Using CP2K 2026.2 with PBE, the maximum atomic spin moment and gap between filled and empty levels were calculated for each of 8 point defects in crystals that contain iodine, and the table records the results. The structures used here had first been relaxed with a different method, PBEsol.

```
crystal,crystal structure,defect,max. spin moment of an atom (μB),gap between filled and empty levels (eV)
Cs2IBr,P4/mmm,"Se-doped, cell of 32 atoms",0.98,0.302
LiI,wurtzite,"Se-doped, cell of 36 atoms",0.82,0.442
BaSrPI,R3m,"Ba vacancy, cell of 27 atoms",0.55,0.271
LiAg3I4,P-43m,"Pd-doped, cell of 32 atoms",0.47,0.000
CsI3,Pnma,"S-doped, cell of 32 atoms",0.33,0.387
Cs2Ni3P2I2,Fmm2,8.33% Cu,0.25,0.153
CsI,rock salt,"I vacancy, cell of 31 atoms",0.16,0.000
Cs2PdI6,Fm-3m,"Pd vacancy, cell of 35 atoms",0.00,0.000
```

The table showed a tendency for the maximum atomic spin moment to be larger in crystals whose gap between filled and empty levels was larger. For S-doped CsI3 compared with the Ba vacancy in BaSrPI, the tendency was reversed. The gap between filled and empty levels was 0.387 eV against 0.271 eV, while the maximum atomic spin moment was 0.33 μB against 0.55 μB, so S-doped CsI3 had the larger gap between filled and empty levels and still the smaller maximum atomic spin moment.